Crystals that contain tungsten and their calculated mean nearest-neighbour distance and formation energy

The following values of mean nearest-neighbour distance and formation energy were obtained from PBEsol calculations in Quantum ESPRESSO for 11 crystals that contain tungsten.

```
crystal           mean nearest-neighbour distance (Å)  formation energy (eV/atom)
V2WMoO10 (P-4)                                   1.73                      −2.185
Li2ZrWO6 (R3)                                    1.95                      −2.624
Ir3WO8 (Immm)                                    1.96                      −1.155
Ti2WN3 (I4/mmm)                                  2.09                      −1.326
NbWCN (I-4m2)                                    2.17                      −0.409
ZrW3N4 (Pm-3m)                                   2.18                      −0.444
WP (rock salt)                                   2.46                       0.339
V2W2Si5Ge3 (Pm)                                  2.55                      −0.334
Ni2WSn (Heusler)                                 2.62                       0.190
PtW2Ge5 (P4/mmm)                                 2.74                       0.392
TaNbRuW (F-43m)                                  2.74                      −0.113
```

Crystals with a higher formation energy tend to have a larger mean nearest-neighbour distance as well. The tendency does not hold for every pair. For WP, the formation energy is higher than for TaNbRuW (0.339 eV/atom and −0.113 eV/atom), but the mean nearest-neighbour distance is smaller (2.46 Å and 2.74 Å). Not all of the crystals considered here are necessarily accessible, since calculations of this kind do not decide that, and some exist only on paper.